### Elastic constant C44, elastic constant C12 and elastic constant C11 of crystals of space group P3m1

Using SevenNet 0.13.0, I obtained the elastic constant C44, elastic constant C12 and elastic constant C11 of 17 crystals of space group P3m1 at the SevenNet-l3i5 level. These calculated values are listed in the table. These calculations leave open whether each crystal can be made. Some of the structures exist only on paper.

```
crystal,C44 (GPa),C12 (GPa),C11 (GPa)
VGaC2,30,222.2,274.73
TaNbVC3,194,203.2,519.90
TaMoN,72,191.8,354.16
MgSiN2,47,145.1,292.12
ScInN2,60,121.7,195.20
TiGeC2,42,121.7,285.42
AlGa4InN6,71,118.8,286.04
Al3NiRh,48,117.6,214.39
ZrWC,78,114.8,282.32
Zr3Si5C8,0,99.5,279.35
Al6As5P,28,47.5,119.04
Mg3Cd3SeS5,14,43.5,75.26
MgZn3Se4,15,41.6,76.54
SiSn,20,39.7,85.75
Zn2CdHg3Se6,12,38.1,63.59
MgCd2Hg3Se6,12,35.0,65.86
MgZnCd2Te4,11,29.2,51.95
```

I observe a general tendency for the elastic constant C12 to be higher in crystals whose elastic constant C11 is higher, with some exceptions. The trend breaks down for AlGa4InN6 relative to VGaC2. Its elastic constant C11 is higher, at 286.04 GPa against 274.73 GPa, but its elastic constant C12 is lower, at 118.8 GPa against 222.2 GPa.

The crystals VGaC2 and Zr3Si5C8 have nearly the same elastic constant C11, 274.73 GPa and 279.35 GPa, yet their elastic constants C12 differ clearly, 222.2 GPa against 99.5 GPa. Averaged over the 4 crystals that contain cadmium, the elastic constant C12 is 36.5 GPa. For the other crystals the mean is 121.9 GPa. I find the highest elastic constant C12 for VGaC2 (222.2 GPa) and the lowest elastic constant C12 for MgZnCd2Te4 (29.2 GPa).